In this example, 14 crystals of three elements are compared. Their densities of states near the Fermi level were calculated with PW91, using SIESTA 5.4.2. For the relaxation of the crystal structures, which was done before these calculations, r2SCAN had been used. The column of mean atomic mass was not produced by the calculations. It is simply worked out from the formula.

| crystal | mean atomic mass (u) | DOS within 0.2 eV of the Fermi level (states/eV per atom) |
|---|---|---|
| Si6SnC3 (Cm) | 32 | 0.210 |
| MgCu3O4 (P3m1) | 35 | 0.935 |
| TiMoN2 (P3m1) | 43 | 0.445 |
| TiSiGe (Fdd2) | 50 | 0.366 |
| ZrMoS4 (Cmmm) | 53 | 0.778 |
| KNa3Ga6 (I4mm) | 53 | 0.067 |
| ZrMoN2 (P-6m2) | 54 | 0.398 |
| Nb2SiC (Pmmn) | 56 | 0.553 |
| ZrHfC2 (P4/mmm) | 73 | 0.140 |
| HfMoN2 (P-6m2) | 76 | 0.425 |
| WSiGe (Fdd2) | 95 | 0.380 |
| LaRhAs (I4_1md) | 106 | 0.550 |
| Cd2TeSe (R-3m) | 108 | 0.304 |
| Pt2SiGe (Pmc2_1) | 123 | 0.240 |

If the mean atomic mass and the density of states near the Fermi level of the crystals are compared, no clear pattern is found. Clearly different values of density of states near the Fermi level are obtained for ZrMoS4 (0.778 states/eV per atom) and ZrMoN2 (0.398 states/eV per atom), even though their mean atomic mass is nearly the same (53 u and 54 u).